## A look at the elastic constant C12, density and elastic constant C11 of crystals of three elements

What follows is a table of elastic constant C12, density and elastic constant C11 for 6 crystals of three elements, all of it calculated with PBEsol in VASP.

| crystal | C12 (GPa) | density (g/cm³) | C11 (GPa) |
|---|---|---|---|
| YInN2 (P4/mmm) | 80 | 7.09 | 321 |
| PdAsSe (P2_13) | 78 | 7.69 | 189 |
| AlIn4P5 (I-4m2) | 32 | 4.38 | 125 |
| Zn4TeS3 (P3m1) | 50 | 4.73 | 111 |
| MgHgSe2 (R3m) | 41 | 5.77 | 75 |
| AlInSi (half-Heusler) | 59 | 4.36 | 58 |

The elastic constant C11 and the density largely move in step: the higher the one, the higher the other, as a rule. The rule does not hold for AlIn4P5 compared with MgHgSe2. Its elastic constant C11 is higher (125 GPa versus 75 GPa), but its density is lower (4.38 g/cm³ versus 5.77 g/cm³). If I sort the table by density, PdAsSe comes out on top at 7.69 g/cm³ and AlInSi at the bottom at 4.36 g/cm³.